Listed here are 8 lead-doped crystals together with their change in volume per atom and substitution energy, each obtained from an r2SCAN+D3(BJ) calculation in the unnamed code.

<table>
<tr><th>crystal</th><th>crystal structure</th><th>defect</th><th>change in volume (%)</th><th>substitution energy (eV)</th></tr>
<tr><td>WS2</td><td>P6_3/mmc</td><td>Pb-doped, cell of 24 atoms</td><td>4.9</td><td>6.928</td></tr>
<tr><td>GaIn3Se3S</td><td>P3m1</td><td>Pb-doped, cell of 32 atoms</td><td>2.5</td><td>1.395</td></tr>
<tr><td>In3Te4</td><td>R-3m</td><td>Pb-doped, cell of 28 atoms</td><td>1.1</td><td>0.153</td></tr>
<tr><td>GaIn3Te2Se2</td><td>P3m1</td><td>Pb-doped, cell of 32 atoms</td><td>1.1</td><td>1.286</td></tr>
<tr><td>Hf2SnSe3S3</td><td>P3m1</td><td>Pb-doped, cell of 36 atoms</td><td>0.8</td><td>1.276</td></tr>
<tr><td>Sb2TeSe2</td><td>R3m</td><td>Pb-doped, cell of 35 atoms</td><td>0.4</td><td>-0.491</td></tr>
<tr><td>Sb2S3</td><td>Pnma</td><td>Pb-doped, cell of 40 atoms</td><td>0.0</td><td>0.124</td></tr>
<tr><td>Sb2Te2Se</td><td>R-3m</td><td>Pb-doped, cell of 35 atoms</td><td>0.0</td><td>-0.372</td></tr>
</table>

Crystals with a larger change in volume per atom mostly also have a higher substitution energy. For Pb-doped Sb2TeSe2 (change in volume per atom 0.4 %, substitution energy -0.491 eV) and Pb-doped Sb2S3 (change in volume per atom 0.0 %, substitution energy 0.124 eV), the tendency fails: the larger change in volume per atom belongs to Pb-doped Sb2TeSe2, yet its substitution energy is lower. For the 3 crystals in the table that contain antimony, the mean change in volume per atom comes to 0.1 %. The remaining crystals have a mean of 2.1 %. The defects are neutral, and their energies are given for atoms exchanged with the pure elements.